Table of layer spacing, work function, density of states near the Fermi level and mean nearest-neighbour distance for sheets that contain tantalum

This table collects the layer spacing, work function, density of states near the Fermi level and mean nearest-neighbour distance of 11 sheets that contain tantalum. The values come from LDA calculations carried out in SIESTA.

| crystal | form | layer spacing (Å) | work function (eV) | DOS within 0.2 eV of the Fermi level (states/eV per atom) | mean nearest-neighbour distance (Å) |
|---|---|---|---|---|---|
| TaSbSe4 | 3 layers | 6.102 | 5.65 | 0.311 | 2.6000 |
| TaSnSe4 | 3 layers | 5.807 | 5.62 | 0.414 | 2.5933 |
| TaSe2 | 3 layers | 6.026 | 5.06 | 0.573 | 2.5806 |
| TaSnS4 | 2 layers | 5.471 | 5.76 | 0.389 | 2.4569 |
| TaS2 | parallel, S over S | 6.384 | 6.26 | 0.740 | 2.4449 |
| TaPtSeS3 | 2 layers | 5.674 | 5.09 | 0.590 | 2.4136 |
| TaWS4 | 2 layers | 5.833 | 5.93 | 0.313 | 2.4109 |
| TaMoS4 | 2 layers | 5.875 | 6.16 | 0.446 | 2.4057 |
| TaNbPdS6 | 2 layers | 5.627 | 5.78 | 0.154 | 2.3857 |
| Ta2PdS6 | 2 layers | 5.611 | 5.83 | 0.145 | 2.3830 |
| TaNbO4 | 2 layers | 4.726 | 7.18 | 0.522 | 2.0151 |

Crystals with a larger mean nearest-neighbour distance tend to have a smaller work function. An exception is TaS2. With a larger mean nearest-neighbour distance than TaNbPdS6 (2.4449 Å and 2.3857 Å), it has the larger work function (6.26 eV and 5.78 eV).

Another case concerns TaSbSe4 and TaSe2. The mean nearest-neighbour distance is larger for TaSbSe4 (2.6000 Å versus 2.5806 Å), and yet the work function of TaSbSe4 (5.65 eV) is larger than that of TaSe2 (5.06 eV). For the 4 entries that contain selenium, the mean work function comes to 5.36 eV. For the rest it is 6.13 eV.